Using the unnamed code with PBEsol, formation energy and density were computed for 10 crystals of space group P3m1, and these values make up the table below.

| crystal | formation energy (eV/atom) | density (g/cm³) |
|---|---|---|
| GaIn2B3Sb6 | 0.39 | 6.038 |
| TiSiC2 | −0.13 | 3.586 |
| Cd2HgSe3 | −0.45 | 6.459 |
| Si3Ge9Sn4 | 0.09 | 5.039 |
| GePbCO | 0.39 | 7.842 |
| AlGaSbN | −0.13 | 5.382 |
| Fe3Co10Pt | 0.08 | 10.236 |
| InCu2Au2Sn3 | −0.16 | 10.231 |
| Co3Ni4Ge4 | −0.25 | 8.926 |
| Si5Ge2SnC4 | 0.33 | 4.388 |

If the crystals are sorted by formation energy, the density column does not follow in any clear way. The 3 crystals that contain carbon have a mean formation energy of 0.20 eV/atom. The others average −0.06 eV/atom.